# Formation energy, volume per atom and net spin moment per atom of crystals that contain platinum from calculation

The table lists the formation energy, volume per atom and net spin moment per atom of 9 crystals that contain platinum, calculated with PBE+U in VASP 6.6.1.

| crystal | structure | formation energy (eV/atom) | volume per atom (Å³) | net moment per atom (μB) |
|---|---|---|---|---|
| Gd2Al12Pt | P4/nbm | -0.373 | 19.5 | 0.000 |
| LiCo3Pt4O12 | Im-3 | -1.087 | 10.8 | 0.136 |
| EuPt4Sn4 | P6_3/mmc | -0.531 | 22.6 | 0.774 |
| GdZrPt6 | P6_3/mmc | -0.959 | 17.2 | 0.878 |
| GdPtSn3 | Pm-3m | -0.382 | 23.9 | 1.460 |
| Gd6Pt13Ge4 | Im-3m | -0.933 | 19.3 | 1.852 |
| Gd6Ga4Pt13 | Im-3m | -1.041 | 19.3 | 1.869 |
| Gd6Al4Ag12Pt | Im-3m | -0.360 | 21.3 | 1.978 |
| Gd3PtGe2 | Pnma | -0.929 | 24.4 | 3.701 |

Crystals with a higher formation energy mostly have a larger volume per atom as well. The tendency fails for Gd2Al12Pt and Gd3PtGe2. Although Gd2Al12Pt has the higher formation energy, -0.373 eV/atom against -0.929 eV/atom, its volume per atom of 19.5 Å³ is smaller than the 24.4 Å³ of Gd3PtGe2. Another case is Gd6Al4Ag12Pt, whose formation energy (-0.360 eV/atom) is higher than that of GdPtSn3 (-0.382 eV/atom), while its volume per atom (21.3 Å³) is smaller than that of GdPtSn3 (23.9 Å³).